This table covers 12 crystals of four elements. It gives their minimum direct gap and effective electron mass, calculated with LDA. The program was GPAW 26.7.0.

```
crystal,structure,minimum direct gap (eV),electron mass (mₑ)
LuNbSi2O8,I-4m2,3.058,2.0
Sr2TiSnO6,P4mm,3.289,2.9
Zn6Te3SeS2,Cm,0.936,0.1
Mg2TiSn3O10,Cm,2.844,0.5
Na2TeH2O,Pm,1.659,0.3
Zn6Te2SeS3,P3m1,0.308,0.1
Al3CuAs2Se2,P-4m2,0.993,0.1
SrCaHf2O6,Amm2,4.112,0.8
Al2In2As3P,Pm,0.770,0.1
SrAlGeH,P3m1,1.331,0.2
Mg2SiGeN4,P2_1,3.836,0.3
ZnBeTeSe,P3m1,1.339,0.1
```

SrCaHf2O6 has the largest minimum direct gap in the table, 4.112 eV. Zn6Te2SeS3 has the smallest minimum direct gap, 0.308 eV. As a rule, the effective electron mass is larger where the minimum direct gap is larger. The rule is not strict. An exception: SrCaHf2O6 has a larger minimum direct gap than Sr2TiSnO6 (4.112 eV against 3.289 eV). Its effective electron mass is smaller all the same (0.8 mₑ against 2.9 mₑ). Split the table. The 4 crystals that contain selenium average 0.894 eV in minimum direct gap. The others average 2.612 eV.

Not every crystal here has been made. Calculations of this kind cannot tell which ones can be.